**Table of work function, mean nearest-neighbour distance and surface energy for films that contain silicon**

We calculated the work function, mean nearest-neighbour distance and surface energy of 10 films that contain silicon with PBE, using the unnamed plane-wave code, and collected the results in the table below.

```
crystal,crystal structure,film,work function (eV),mean nearest-neighbour distance (Å),surface energy (J/m²)
VCoSi(110),half-Heusler,5.7 Å,4.419,2.28,2.686
ZrTiSi2(010),Pmn2_1,6.8 Å,2.697,2.50,2.371
VSiC2(11-20),P3m1,4.7 Å,4.576,1.85,2.190
TiV4Si3(101),I4/mcm,10.6 Å,4.177,2.46,2.064
Ru2SiGe(100),P2_1,9.6 Å,4.582,2.45,1.767
TiSi2(010),Immm,8.5 Å,4.345,2.61,1.753
CoNi2Si6(100),I4/mmm,7.6 Å,4.882,2.32,1.363
LaNiSi(100),I4_1md,4.2 Å,2.722,2.48,1.236
TiSi(010),Cmmm,4.2 Å,3.661,2.63,1.047
NiSi(001),P2_13,6.8 Å,4.606,2.32,0.862
```

Broadly speaking, the crystals whose mean nearest-neighbour distance is larger are the ones whose work function is smaller. One exception is CoNi2Si6(100) compared with VSiC2(11-20): CoNi2Si6(100) has the larger mean nearest-neighbour distance of the two (2.32 Å against 1.85 Å), yet its work function is larger (4.882 eV against 4.576 eV). Of all the crystals listed, TiSi(010) has the largest mean nearest-neighbour distance at 2.63 Å, while VSiC2(11-20) has the smallest at 1.85 Å. For Ru2SiGe(100) the mean nearest-neighbour distance is 2.45 Å and for LaNiSi(100) it is 2.48 Å, which is nearly the same. The work functions differ clearly, though, at 4.582 eV and 2.722 eV.